Below are 11 point defects in crystals that contain caesium with their change in volume per atom, maximum gap near the Fermi level, maximum atomic spin moment and distance to the site's neighbours. All values were calculated with r2SCAN using the unnamed code.

| crystal | crystal structure | defect | change in volume (%) | max. gap near the Fermi level (eV) | max. spin moment of an atom (μB) | mean distance to neighbours (Å) |
|---|---|---|---|---|---|---|
| Cs2SiF6 | Fm-3m | Sb-doped, cell of 36 atoms | 2.948 | 3.9 | 0.17 | 2.0374 |
| Cs4AgAu3O4 | Fmm2 | Co-doped, cell of 36 atoms | −0.609 | 0.9 | 1.72 | 1.7751 |
| CsPH2O4 | P2_1 | 25% Sn | 8.098 | 3.9 | 0.16 | 1.9481 |
| Cs2PdC2 | P-3m1 | Ga-doped, cell of 30 atoms | 4.289 | 0.9 | 0.27 | 1.8640 |
| CsAuBr3 | I4/mmm | Se-doped, cell of 30 atoms | 0.402 | 1.2 | 0.40 | 2.3537 |
| Cs2YAgF6 | Fm-3m | Cd-doped, cell of 40 atoms | 1.456 | 2.6 | 0.23 | 2.4808 |
| CsCaH3 | R-3m | Na-doped, −1% biaxial strain in the (111) plane, cell of 35 atoms | 0.403 | 3.4 | 0.11 | 2.3112 |
| CsAuO | I4/mmm | 25% F | 3.520 | 0.8 | 0.16 | 2.7546 |
| Cs2AlAgCl6 | Fm-3m | Sn-doped, cell of 40 atoms | 3.412 | 2.1 | 0.21 | 2.6102 |
| CsBe2BO3F2 | R32 | Cl-doped, cell of 36 atoms | 3.229 | 6.0 | 0.14 | 1.7927 |
| Cs2SnI5Br | I4mm | Nb-doped, cell of 36 atoms | −0.838 | 0.7 | 0.65 | 2.7786 |

The largest maximum gap near the Fermi level in the table belongs to Cl-doped CsBe2BO3F2, at 6.0 eV, and the smallest maximum gap near the Fermi level belongs to Nb-doped Cs2SnI5Br, at 0.7 eV. On the whole, a larger maximum gap near the Fermi level goes along with a smaller maximum atomic spin moment in this table. Compare Cd-doped Cs2YAgF6 with CsAuO with 25% F. Although the maximum gap near the Fermi level of Cd-doped Cs2YAgF6 is larger (2.6 eV against 0.8 eV), its maximum atomic spin moment is larger, at 0.23 μB against 0.16 μB. For the 3 crystals that contain fluorine, the mean maximum gap near the Fermi level comes to 4.2 eV. The remaining crystals average 1.7 eV.